For 15 crystals that contain gallium, the formation energy, density and mean nearest-neighbour distance given here were calculated with PET-OMAD-S, using UPET 0.3.1.

| crystal | structure | formation energy (eV/atom) | density (g/cm³) | mean nearest-neighbour distance (Å) |
|---|---|---|---|---|
| ScGaN2 | Fd-3m | -1.108 | 5.76 | 2.163 |
| GaIn3AsN3 | Cm | 0.051 | 6.45 | 2.143 |
| AlGaInSb2P | C222_1 | -0.164 | 4.91 | 2.554 |
| AlGa5P6 | Cm | -0.423 | 3.85 | 2.356 |
| Ga2AuBi3 | P6/mmm | 0.068 | 10.71 | 2.916 |
| AlGaAg2Se2S2 | C2 | -0.560 | 4.95 | 2.365 |
| AlGaIn2As4 | Pmm2 | -0.269 | 5.11 | 2.513 |
| GaAlN2 | Pmc2_1 | -1.052 | 4.74 | 1.910 |
| GaInSbP | I-4m2 | -0.128 | 5.22 | 2.522 |
| AlGaIn2P4 | Pmm2 | -0.328 | 4.11 | 2.417 |
| Al5Ga2InN8 | Cm | -1.058 | 4.62 | 1.914 |
| GaGeSbTe4 | I-4m2 | -0.031 | 6.51 | 2.875 |
| GaAg2BSe2S2 | C2 | -0.322 | 5.45 | 2.160 |
| Al5GaN6 | Pm | -1.329 | 3.75 | 1.897 |
| AlGa2In3Sb6 | C222 | -0.087 | 5.44 | 2.706 |

In general, the formation energy tends to be higher where the mean nearest-neighbour distance is larger, though not in every case. AlGaIn2As4 goes against this trend. Its mean nearest-neighbour distance is larger than that of GaIn3AsN3, 2.513 Å against 2.143 Å. Yet its formation energy is lower, -0.269 eV/atom against 0.051 eV/atom. The tendency is broken again by AlGaAg2Se2S2 and GaAg2BSe2S2. With 2.365 Å, the mean nearest-neighbour distance of AlGaAg2Se2S2 is larger than the 2.160 Å of GaAg2BSe2S2, whereas its formation energy is lower, at -0.560 eV/atom compared with -0.322 eV/atom. ScGaN2 and GaIn3AsN3 differ little in mean nearest-neighbour distance (2.163 Å and 2.143 Å) but clearly in formation energy (-1.108 eV/atom and 0.051 eV/atom). Of all entries, Al5GaN6 has the smallest mean nearest-neighbour distance at 1.897 Å, and Ga2AuBi3 the largest at 2.916 Å.